We ran PBEsol calculations in VASP 6.6.1 for 17 crystals of two elements. The table shows the resulting Drude plasma energy, Grüneisen parameter and Debye temperature.

| crystal | Drude plasma energy (eV) | Grüneisen parameter at 300 K | elastic Debye temperature (K) |
|---|---|---|---|
| Pt3Ir (Cu3Au type) | 8.2 | 2.6 | 304.73 |
| PtIr3 (Cu3Au type) | 9.4 | 2.6 | 398.39 |
| PdPt3 (Cu3Au type) | 7.8 | 2.5 | 263.68 |
| Pd3Pt (Cu3Au type) | 7.3 | 2.3 | 275.22 |
| LaHg2 (P6/mmm) | 5.1 | 2.2 | 178.84 |
| PtSn (NiAs type) | 7.3 | 2.0 | 236.14 |
| MgPd3 (Cu3Au type) | 6.0 | 2.0 | 305.08 |
| VC (rock salt) | 6.2 | 1.9 | 996.47 |
| Ni4Mo (I4/m) | 3.3 | 1.9 | 478.20 |
| ScGa3 (Cu3Au type) | 7.0 | 1.9 | 343.03 |
| NbW (CsCl type) | 8.4 | 1.7 | 325.62 |
| TaW2 (I4/mmm) | 6.9 | 1.6 | 345.69 |
| TiSi2 (Fddd) | 5.1 | 1.6 | 734.96 |
| ScP (rock salt) | 3.2 | 1.4 | 552.05 |
| Ti2N (rutile) | 3.9 | 1.3 | 721.58 |
| LuB2 (P6/mmm) | 5.9 | 1.3 | 631.66 |
| LuMg (CsCl type) | 4.7 | 1.2 | 224.01 |

Of all crystals in the table, PtIr3 has the highest Drude plasma energy (9.4 eV). ScP has the lowest Drude plasma energy (3.2 eV). As a rule, a larger Grüneisen parameter comes with a higher Drude plasma energy. There may be exceptions. Compare LaHg2 (Grüneisen parameter 2.2, Drude plasma energy 5.1 eV) with NbW (Grüneisen parameter 1.7, Drude plasma energy 8.4 eV). LaHg2 has the larger Grüneisen parameter, yet the lower Drude plasma energy. Split the table into two groups. The 5 crystals that contain platinum have a mean Drude plasma energy of 8.0 eV. The rest have a mean of 5.5 eV.